# Band gap, effective electron mass and effective hole mass of crystals that contain selenium

Listed here are 7 crystals that contain selenium with their band gap, effective electron mass and effective hole mass. The values come from calculations with r2SCAN+rVV10, run in VASP 6.6.1. The geometries used here come from an earlier relaxation with r2SCAN+D3(BJ). The mean atomic mass is not a calculated result. It follows from the chemical formula.

```
crystal           band gap (eV)  mean atomic mass (u)  electron mass (mₑ)  hole mass (mₑ)
Bi5Sb3Se12 (Pm)           1.081                117.89                 0.4             1.4
SiSe2 (Ibam)              2.020                 62.01                 0.7             1.3
AuSbP2Se6 (C2)            1.240                 85.45                 0.7             0.8
WMo3Se2S6 (Pmm2)          0.931                 68.50                 0.6             0.8
Hf2Se3S (Pm)              0.826                104.33                 0.5             0.3
Bi2As4Te8Se (Cm)          0.488                121.16                 0.1             0.2
Bi6Te7Se2 (C2/m)          0.733                153.67                 0.1             0.2
```

Between Bi2As4Te8Se, at 0.488 eV, and SiSe2, at 2.020 eV, lie all other band gaps of the table. Crystals with a larger effective electron mass tend to have a larger band gap as well. Compared with Bi5Sb3Se12, WMo3Se2S6 has a larger effective electron mass, 0.6 mₑ against 0.4 mₑ. Even so, its band gap of 0.931 eV is smaller than that of Bi5Sb3Se12, 1.081 eV. A mean band gap of 0.767 eV holds for the 3 crystals that contain bismuth. For the remaining crystals it is 1.254 eV.